### Calculated values of volume per atom, effective electron mass, density and band gap for crystals of space group I-4

Using VASP 6.6.1 with PBE, I obtained the volume per atom, effective electron mass, density and band gap of 14 crystals of space group I-4, listed in the table below.

| crystal | volume per atom (Å³) | electron mass (mₑ) | density (g/cm³) | band gap (eV) |
|---|---|---|---|---|
| NaLaZrHfO6 | 13.6 | 1.3 | 6.4 | 3.80 |
| ZnGa2Te4 | 31.6 | 0.1 | 5.4 | 1.01 |
| K2HgSiSe4 | 31.4 | 0.3 | 4.1 | 1.44 |
| TaNbAl2O8 | 9.8 | 3.0 | 6.4 | 3.00 |
| YMg4NbO8 | 14.5 | 0.6 | 3.3 | 3.13 |
| BaCaTiSnO6 | 13.1 | 0.7 | 5.6 | 2.67 |
| LiZrHfBiO6 | 13.4 | 0.5 | 7.2 | 2.26 |
| CaLa4CdSe8 | 26.6 | 0.3 | 6.0 | 1.29 |
| LiAlSi2N4 | 9.8 | 0.4 | 3.1 | 3.30 |
| Hf2VAlO8 | 10.4 | 2.8 | 7.5 | 1.70 |
| InAgMo2O8 | 12.7 | 1.0 | 5.9 | 0.86 |
| BaSrAu4O8 | 15.3 | 2.5 | 8.9 | 1.44 |
| Zr2HfGeO8 | 11.2 | 1.3 | 7.0 | 4.13 |
| Al2CdS4 | 23.3 | 0.3 | 3.0 | 2.72 |

Looking at the effective electron masses and densities together, a larger effective electron mass is mostly accompanied by a higher density. The tendency does not hold for YMg4NbO8 and CaLa4CdSe8. The effective electron mass of YMg4NbO8 is larger (0.6 mₑ, against 0.3 mₑ for CaLa4CdSe8). Its density is lower (3.3 g/cm³, against 6.0 g/cm³). The 9 crystals that contain oxygen have a mean effective electron mass of 1.5 mₑ, compared with 0.3 mₑ for the others. Some of the crystals considered here exist only on paper, and these calculations do not establish whether they can be made.